## Computed values: volume per atom and formation energy of crystals of space group I4_1/amd that contain silicon

This table holds calculated volume per atom and formation energy for 13 crystals of space group I4_1/amd that contain silicon. The method was PBEsol, run in GPAW 26.7.0.

| crystal | volume per atom (Å³) | formation energy (eV/atom) |
|---|---|---|
| CaSi2 | 20.125 | −0.4153 |
| CoNiSi4 | 12.718 | −0.5493 |
| Cu2SiO4 | 10.546 | −1.3896 |
| ZrSiO4 | 10.924 | −3.1997 |
| BaSi2 | 24.771 | −0.3961 |
| HfSiO4 | 10.857 | −3.2100 |
| SiGe2 | 21.927 | 0.0172 |
| Si2Sn | 24.400 | 0.1358 |
| CoPtSi4 | 14.171 | −0.5446 |
| Si2Ge | 20.983 | 0.0217 |
| SiO2 | 8.754 | −2.6586 |
| SrSi2 | 22.177 | −0.4242 |
| WMoSi4 | 13.369 | −0.5192 |

- The formation energy is highest for Si2Sn and lowest for HfSiO4. The values are 0.1358 eV/atom and −3.2100 eV/atom.
- In most pairs of crystals, the one with the larger volume per atom also has the higher formation energy.
- ZrSiO4 and Cu2SiO4 break the tendency. With 10.924 Å³, the volume per atom of ZrSiO4 is larger than the 10.546 Å³ of Cu2SiO4. Its formation energy, −3.1997 eV/atom, is lower than the −1.3896 eV/atom of Cu2SiO4.
- Another counterexample is BaSi2 compared with Si2Ge. BaSi2 has the larger volume per atom (24.771 Å³ vs. 20.983 Å³). Its formation energy is lower (−0.3961 eV/atom vs. 0.0217 eV/atom).
- Going down a group changes one element in CaSi2 −0.4153 eV/atom, SrSi2 −0.4242 eV/atom, BaSi2 −0.3961 eV/atom. The formation energy changes direction along the way.